# Maximum atomic spin moment, Fermi velocity and degree of spin polarisation near the Fermi level across a set of crystals that contain nickel

Using FLEUR MaX-R8.1 with PBE, the maximum atomic spin moment, Fermi velocity and degree of spin polarisation near the Fermi level were calculated for 14 crystals that contain nickel, and the results are gathered in the table. We used crystal structures relaxed earlier with PBEsol.

```
crystal	structure	max. spin moment of an atom (μB)	mean Fermi velocity (×10⁵ m/s)	degree of spin polarisation (%)
GaNi2Ru	Heusler	0.57	1.56	44.2
FeNiSbBr	P3m1	2.11	1.77	64.9
Co2NiSi	Heusler	0.91	2.26	55.5
FeNi3	I4/mmm	2.77	2.46	67.3
Fe2NiRu	P2/m	2.34	2.50	5.9
FeNi	I4_1/amd	2.60	2.62	64.9
Fe2CoNi	Cmmm	2.53	2.81	36.4
Ni2Pt	CdI2 type	0.76	2.92	74.3
Co2NiPt	C2/m	1.80	3.05	67.0
FeCoNiPt	P2/m	2.90	3.24	55.7
FeNiPt2	P4/mmm	3.18	3.32	51.9
Fe2NiPt	I4/mmm	2.74	4.44	38.1
MnInNi2	Heusler	3.41	4.60	33.4
MnNiSb	half-Heusler	3.59	8.15	95.3
```

Broadly, crystals with a higher Fermi velocity also tend to have a larger maximum atomic spin moment. Still, there are departures from the trend, such as Co2NiPt and FeNi3. Here Co2NiPt has the higher Fermi velocity, at 3.05 ×10⁵ m/s against 2.46 ×10⁵ m/s, while its maximum atomic spin moment is smaller, at 1.80 μB against 2.77 μB. The Fermi velocity spans from 1.56 ×10⁵ m/s for GaNi2Ru up to 8.15 ×10⁵ m/s for MnNiSb.